Computed mean nearest-neighbour distance, minimum direct gap and electron affinity of films that contain oxygen

This table lists the mean nearest-neighbour distance, minimum direct gap and electron affinity of 13 films that contain oxygen, as calculated with PBE in CP2K 2026.2.

| crystal | crystal structure | film | mean nearest-neighbour distance (Å) | minimum direct gap (eV) | electron affinity (eV) |
|---|---|---|---|---|---|
| TiO2(100) | P4_2/mnm | 13.8 Å | 1.8736 | 2.170 | 5.4 |
| GeO2(100) | P4_12_12 | 5.0 Å | 1.7772 | 3.436 | 5.0 |
| SrCa2O3(001) | – | 14 Å, Sr at the surface | 2.3894 | 2.180 | 0.5 |
| ZnO(10-10) | wurtzite | 8.5 Å | 1.9300 | 1.046 | 4.8 |
| ScAlO3(001) | Pnma | 9.9 Å | 1.9278 | 3.525 | 2.9 |
| ScTaO4(001) | P2/c | 7.7 Å | 1.9229 | 3.073 | 3.5 |
| YTaO4(010) | P2_1/c | 7.4 Å | 1.9624 | 3.618 | 3.7 |
| Ca3Mo3Se4O8(001) | – | 8 Å, Se at the surface | 2.0065 | 0.752 | 4.9 |
| ZrHfO4(010) | – | 7 Å, O at the surface | 2.0163 | 3.542 | 2.4 |
| HfO2(100) | P4_2/nmc | 5.3 Å | 2.0469 | 2.810 | 2.0 |
| LaCuO2(11-20) | R-3m | 9.6 Å | 1.9580 | 2.061 | 1.5 |
| SrTiO3(100) | I4/mcm | 5.5 Å | 1.9787 | 3.030 | 2.5 |
| SiO2(110) | rutile | 12.0 Å | 1.7402 | 3.771 | 4.3 |

The largest electron affinity in the table belongs to TiO2(100) (5.4 eV), the smallest to SrCa2O3(001) (0.5 eV). The table shows a tendency for a larger electron affinity to go along with a smaller mean nearest-neighbour distance. Compared with ScAlO3(001), Ca3Mo3Se4O8(001) has the larger electron affinity (4.9 eV against 2.9 eV), yet its mean nearest-neighbour distance, at 2.0065 Å against 1.9278 Å, is larger.